# Bulk modulus, longitudinal speed of sound, density and Debye temperature in a set of crystals that contain cobalt

The table below gives the bulk modulus, longitudinal speed of sound, density and Debye temperature of 11 crystals that contain cobalt. I calculated all values with PET-OMat-S in UPET 0.3.1.

| crystal | bulk modulus (GPa) | longitudinal speed of sound (km/s) | density (g/cm³) | elastic Debye temperature (K) |
|---|---|---|---|---|
| Al4Co3 (Cm) | 117 | 6.29 | 5.18 | 501 |
| Zr2CoAg (Amm2) | 110 | 4.28 | 7.80 | 226 |
| CoPdSi2 (P4mm) | 172 | 6.02 | 7.15 | 430 |
| CoRu2Si6 (P-3m1) | 163 | 6.26 | 5.48 | 367 |
| Na3InCo2O6 (C2/m) | 106 | 6.17 | 5.11 | 539 |
| CoRu3Mo3 (R3m) | 246 | 5.84 | 10.82 | 402 |
| Nb3CoNi4Si4 (Pm) | 195 | 6.53 | 7.25 | 484 |
| MnCo7 (Cmm2) | 100 | 5.03 | 8.92 | 479 |
| Ti4CoNiCu2 (P2_1/m) | 137 | 5.73 | 6.52 | 413 |
| Th3Co3Sn2Pb (Amm2) | 104 | 3.83 | 11.24 | 240 |
| Co2Ir (Immm) | 100 | 4.37 | 14.38 | 427 |

Among these crystals, the longitudinal speed of sound reaches its maximum of 6.53 km/s for Nb3CoNi4Si4 and its minimum of 3.83 km/s for Th3Co3Sn2Pb. A higher density usually goes with a lower longitudinal speed of sound in this table. The tendency does not hold for Nb3CoNi4Si4 and Na3InCo2O6. The density is 7.25 g/cm³ for Nb3CoNi4Si4 and 5.11 g/cm³ for Na3InCo2O6, so it is higher for Nb3CoNi4Si4, whereas the longitudinal speed of sound of Nb3CoNi4Si4 (6.53 km/s) is higher than that of Na3InCo2O6 (6.17 km/s). CoRu3Mo3 and Zr2CoAg form another exception. In my results the density of CoRu3Mo3 is 10.82 g/cm³ and that of Zr2CoAg is 7.80 g/cm³, making it the higher density of the two. The longitudinal speed of sound of CoRu3Mo3, however, is 5.84 km/s, which is higher than the 4.28 km/s found for Zr2CoAg. Crystals that contain silicon, of which there are 3, average 6.27 km/s in longitudinal speed of sound, while the others average 5.19 km/s.